For 18 crystals of three elements, we calculated the effective hole mass, band gap and effective electron mass with r2SCAN in the unnamed plane-wave code, and the results are gathered in the table below. The crystal structures used here had been relaxed beforehand with PBEsol. The mean atomic mass is not a calculated result. It follows directly from the chemical formula.

<table>
<tr><th>crystal</th><th>hole mass (mₑ)</th><th>band gap (eV)</th><th>electron mass (mₑ)</th><th>mean atomic mass (u)</th></tr>
<tr><td>In6AsP5 (P3m1)</td><td>0.2</td><td>0.80</td><td>0.07</td><td>76.56</td></tr>
<tr><td>Sc2In4O9 (Cm)</td><td>1.2</td><td>2.43</td><td>0.29</td><td>46.21</td></tr>
<tr><td>ScInN2 (R-3m)</td><td>0.4</td><td>2.31</td><td>0.73</td><td>46.95</td></tr>
<tr><td>ZnPb6S7 (R-3m)</td><td>0.1</td><td>0.35</td><td>0.27</td><td>109.50</td></tr>
<tr><td>B6PN5 (P31m)</td><td>0.6</td><td>4.00</td><td>0.40</td><td>13.82</td></tr>
<tr><td>ZnPb6Se7 (R-3m)</td><td>0.1</td><td>0.33</td><td>0.23</td><td>132.96</td></tr>
<tr><td>LiAgCl2 (Pmmn)</td><td>1.0</td><td>2.79</td><td>0.42</td><td>46.43</td></tr>
<tr><td>Sb4SeS5 (P2_1/m)</td><td>1.0</td><td>1.27</td><td>0.48</td><td>72.63</td></tr>
<tr><td>SiGe3O8 (C2)</td><td>2.8</td><td>4.45</td><td>0.50</td><td>31.16</td></tr>
<tr><td>MgZn4O5 (I-4)</td><td>0.7</td><td>1.68</td><td>0.24</td><td>36.58</td></tr>
<tr><td>ZnPb6Te7 (R-3m)</td><td>0.1</td><td>0.36</td><td>0.14</td><td>157.27</td></tr>
<tr><td>MgPb6Se7 (R-3m)</td><td>0.1</td><td>0.48</td><td>0.22</td><td>130.02</td></tr>
<tr><td>LuGaO3 (C2/m)</td><td>1.3</td><td>3.44</td><td>0.36</td><td>58.54</td></tr>
<tr><td>Zn2TeSe (P2)</td><td>0.2</td><td>1.06</td><td>0.10</td><td>84.33</td></tr>
<tr><td>ZnCdSe2 (P3m1)</td><td>0.4</td><td>1.25</td><td>0.11</td><td>83.93</td></tr>
<tr><td>WTeO6 (R-3)</td><td>4.5</td><td>2.30</td><td>0.60</td><td>50.93</td></tr>
<tr><td>Ge3Sn3N8 (C2)</td><td>1.5</td><td>1.00</td><td>0.15</td><td>49.01</td></tr>
<tr><td>GaInS3 (R-3)</td><td>0.6</td><td>1.11</td><td>0.11</td><td>56.14</td></tr>
</table>

Crystals with a larger effective hole mass mostly have a larger band gap as well, although this is a tendency rather than a strict rule. Not every pair follows this. Although Ge3Sn3N8 has a larger effective hole mass than ScInN2 (1.5 mₑ against 0.4 mₑ), its band gap is smaller (1.00 eV against 2.31 eV). If we separate out the 5 crystals that contain oxygen, their effective hole mass averages 2.1 mₑ. For the rest, the average is 0.5 mₑ.